The table lists the volume per atom and longitudinal speed of sound of 12 crystals that contain tin, calculated with PBEsol in the unnamed plane-wave code.

| crystal | structure | volume per atom (Å³) | longitudinal speed of sound (km/s) |
|---|---|---|---|
| SnPb6Te7 | R-3m | 33.09 | 3.2 |
| Cs2SnCl6 | Fm-3m | 30.88 | 2.3 |
| Th5Sn3 | P6_3/mcm | 29.93 | 3.5 |
| AgSnBi | R-3m | 28.00 | 2.7 |
| SrSnS2 | P2_1/c | 25.44 | 3.7 |
| InAuSn2 | P4/mmm | 23.27 | 2.8 |
| GeSnS2 | R-3m | 21.28 | 4.9 |
| Sc2TiSnO7 | Cm | 13.66 | 6.8 |
| SiGeSnN4 | P2_1/m | 13.00 | 7.1 |
| MgTiZnSnO6 | R3 | 10.85 | 6.6 |
| HfGe2SnO8 | I-4 | 10.35 | 6.4 |
| SnC7 | P-43m | 7.96 | 10.3 |

Longitudinal speed of sound and volume per atom mostly change in opposite directions, with higher longitudinal speeds of sound going along with smaller volumes per atom. Compare SnPb6Te7 and AgSnBi. With 3.2 km/s, the longitudinal speed of sound of SnPb6Te7 is higher than the 2.7 km/s of AgSnBi, yet its volume per atom, 33.09 Å³, is larger than 28.00 Å³. The mean longitudinal speed of sound is 6.6 km/s among the 3 crystals that contain oxygen and 4.5 km/s among the others. SnC7 has the highest longitudinal speed of sound in the table (10.3 km/s), and Cs2SnCl6 has the lowest longitudinal speed of sound (2.3 km/s).

Whether every crystal listed here can actually be made is not settled by these calculations. Some of them are known only on paper.